**Computed formation energy, minimum direct gap and volume per atom for crystals that contain lanthanum**

The table that follows reports the formation energy, minimum direct gap and volume per atom of 17 crystals that contain lanthanum, each calculated with r2SCAN+rVV10 in the unnamed code.

| crystal | structure | formation energy (eV/atom) | minimum direct gap (eV) | volume per atom (Å³) |
|---|---|---|---|---|
| LaYTa2S8 | Cm | -1.592 | 0.749 | 23.161 |
| LaNiBi | half-Heusler | -0.764 | 0.988 | 24.747 |
| LaBiS2O | P4/nmm | -2.027 | 1.093 | 22.706 |
| La2BeSb2Te | P-6m2 | -0.780 | 1.135 | 38.355 |
| LaTa2AlS8 | Cm | -1.351 | 1.231 | 23.421 |
| La4Te3S3 | R3m | -2.013 | 1.295 | 33.707 |
| KLaTi2O6 | I-42m | -3.382 | 2.350 | 11.777 |
| Ba2LaNbO6 | C2/m | -3.359 | 3.721 | 16.022 |
| Ba2LaTaO6 | Fm-3m | -3.411 | 4.060 | 16.287 |
| LaAlO3 | cubic perovskite | -3.695 | 4.104 | 10.780 |
| LaYGa2O6 | I-42m | -3.006 | 4.113 | 11.229 |
| La2O3 | R-3 | -3.616 | 4.156 | 18.646 |
| La2O3 | P-3m1 | -3.740 | 4.287 | 16.239 |
| LaLuGa2O6 | I-42m | -2.963 | 4.323 | 11.106 |
| LaGaB2O6 | R3 | -2.813 | 4.508 | 11.417 |
| LaY3O6 | P3m1 | -3.830 | 4.763 | 14.121 |
| LaAl2GaO6 | R3 | -3.055 | 4.841 | 10.338 |

Crystals with a larger minimum direct gap tend to have a smaller volume per atom. An exception is La2O3 (R-3): its minimum direct gap is larger than that of KLaTi2O6 (4.156 eV against 2.350 eV), yet its volume per atom is larger (18.646 Å³ against 11.777 Å³). The values of the minimum direct gap span from 0.749 eV, found for LaYTa2S8, to 4.841 eV, found for LaAl2GaO6. The 12 crystals that contain oxygen have a mean minimum direct gap of 3.860 eV, while the others average 1.080 eV.